### Overview of minimum direct gap and formation energy in crystals of space group Imm2 that contain phosphorus

For this table we calculated the minimum direct gap and formation energy of 7 crystals of space group Imm2 that contain phosphorus, using LDA as implemented in SIESTA. Mean atomic masses are taken from the formulas and are not part of the calculated output.

| crystal | minimum direct gap (eV) | formation energy (eV/atom) | mean atomic mass (u) |
|---|---|---|---|
| Al2In3Sb3P2 | 0.295 | -0.15 | 82.57 |
| Ga2InP3 | 1.347 | -0.32 | 57.86 |
| AlGaInP3 | 1.489 | -0.39 | 50.74 |
| AlGa2AsP2 | 1.747 | -0.43 | 50.55 |
| Ga2BP3 | 1.066 | -0.31 | 40.53 |
| Al4GaP5 | 1.446 | -0.57 | 33.25 |
| AlB7P8 | 0.697 | 0.21 | 21.90 |

The minimum direct gap spans from 0.295 eV for Al2In3Sb3P2 up to 1.747 eV for AlGa2AsP2. Looking at formation energy and minimum direct gap side by side, most crystals with a higher formation energy show a smaller minimum direct gap. An example that goes the other way: the formation energy of AlGaInP3 (-0.39 eV/atom) is higher than that of Al4GaP5 (-0.57 eV/atom), and still AlGaInP3 has a larger minimum direct gap, 1.489 eV compared with 1.446 eV.